## The maximum zone-centre phonon frequency without LO shift and electronic permittivity of crystals that contain hafnium

The table below gives the maximum zone-centre phonon frequency without LO shift and electronic permittivity of 13 crystals that contain hafnium, calculated with PBEsol in VASP. The mean atomic mass in the table is not a calculated result. It follows directly from the chemical formula.

```
crystal             max. phonon at Γ, no LO shift (cm⁻¹)  mean atomic mass (u)  electronic relative permittivity
Li2HfF6 (P-31m)                                    590.7                    34                               2.3
HfTi3O8 (P-4m2)                                    730.8                    38                               7.4
ZrHfTi2O8 (P2)                                     809.5                    41                               5.4
HfSiO4 (I-4m2)                                     803.5                    45                               3.9
HfGe5N8 (I-4)                                      864.5                    47                               6.2
HfSn3O8 (Pmmm)                                     760.6                    55                               4.5
ZrHfO4 (I4_1/a)                                    699.5                    56                               5.4
ZrHfO4 (Pnc2)                                      772.6                    56                               4.9
ZrHfO4 (P-42_1m)                                   784.4                    56                               4.9
ScHf2TaO8 (I-4)                                    792.2                    59                               5.4
KLaHf2O6 (Amm2)                                    781.0                    63                               4.6
CaHfSnPbO6 (F-43m)                                 852.2                    64                               5.3
HfO2 (P4_2/mnm)                                    798.7                    70                               4.7
```

The electronic permittivity and the maximum zone-centre phonon frequency without LO shift of these crystals do not follow each other in any clear way.